The table below lists the band gap and volume per atom of 8 crystals that contain scandium. All values were calculated with r2SCAN in VASP 6.6.1.

```
crystal,structure,band gap (eV),volume per atom (Å³)
LiScSn,half-Heusler,0.0,21.04
ThScAs2,P4/mmm,0.0,24.72
Sc2Al2Sn,P4/mbm,0.0,20.67
ScAl,CsCl type,0.0,19.17
MgSc2C2,P-6m2,0.3,15.67
Sc2TaN3O,Immm,0.4,12.65
Sc3GaN4,Cmmm,0.9,11.01
YSc2GaN4,Cm,1.1,11.93
```

A mean band gap of 0.8 eV is found for the 3 crystals that contain nitrogen, against 0.1 eV for the remaining ones. By and large, the band gap and the volume per atom move in opposite directions here: where the band gap is larger, the volume per atom is usually smaller. Compare YSc2GaN4 with Sc3GaN4. The band gap is 1.1 eV for YSc2GaN4 and 0.9 eV for Sc3GaN4, so YSc2GaN4 has the larger band gap. Even so, its volume per atom is larger: 11.93 Å³ against 11.01 Å³.